### Results for crystals of four elements: volume per atom and net spin moment per atom

The table lists the volume per atom and net spin moment per atom of 10 crystals of four elements, calculated with PBE+U in VASP 6.6.1. The mean atomic mass comes from the formula, not from the calculations.

| crystal | structure | mean atomic mass (u) | volume per atom (Å³) | net moment per atom (μB) |
|---|---|---|---|---|
| CsFeW2O8 | P-3c1 | 57.04 | 20.5 | 0.4 |
| Ba4Co2Sb2O9 | Fmmm | 62.04 | 17.5 | 0.3 |
| Ba3YNiO6 | R-3c | 59.60 | 16.2 | 0.1 |
| CsFeNiF6 | Imma | 40.16 | 16.1 | 0.0 |
| Cs2RbCo3F9 | P6_3/mmc | 46.60 | 16.1 | 0.4 |
| VCd2AsO6 | Cmc2_1 | 44.67 | 13.4 | 0.0 |
| Lu2Mn2Ga2O9 | Pbam | 49.55 | 13.0 | 0.0 |
| Ca2MnB2O6 | P2_1/c | 22.97 | 12.2 | 0.0 |
| Na6Cr6NiO14 | R-3 | 27.13 | 11.0 | 0.7 |
| NaLiNi2O4 | Imma | 26.41 | 9.4 | 0.2 |

No evident pattern links the net spin moment per atom to the mean atomic mass among these crystals.